Calculated with PBEsol in Quantum ESPRESSO 7.5, the surface energy, ionisation energy and electron affinity of 10 films with (11-20) faces that contain antimony are collected in the table below.

| crystal | crystal structure | film | surface energy (J/m²) | ionisation energy (eV) | electron affinity (eV) |
|---|---|---|---|---|---|
| B5SbAs4(11-20) | R3m | 6.9 Å | 1.47 | 5.1 | 4.8 |
| CaZrNi2Sb2(11-20) | R3m | 6.5 Å | 1.41 | 3.9 | 3.9 |
| SrHfBiSb(11-20) | R3m | 8.5 Å | 0.78 | 3.7 | 3.7 |
| Al3GaSb4(11-20) | R3m | 10.9 Å | 0.62 | 4.8 | 4.4 |
| AlSb(11-20) | wurtzite | 8.7 Å | 0.58 | 5.1 | 3.9 |
| AlGaInSb3(11-20) | P3m1 | 6.6 Å | 0.54 | 4.7 | 4.7 |
| BiSb3(11-20) | R3m | 6.6 Å | 0.51 | 4.6 | 4.4 |
| In5SbAs4(11-20) | R3m | 8.7 Å | 0.48 | 4.8 | 4.1 |
| GaBSbN(11-20) | R3m | 3.5 Å | 0.35 | 4.9 | 3.5 |
| GaInSbN(11-20) | R3m | 7.8 Å | 0.34 | 4.5 | 4.4 |

There is no clear link between ionisation energy and electron affinity among these crystals.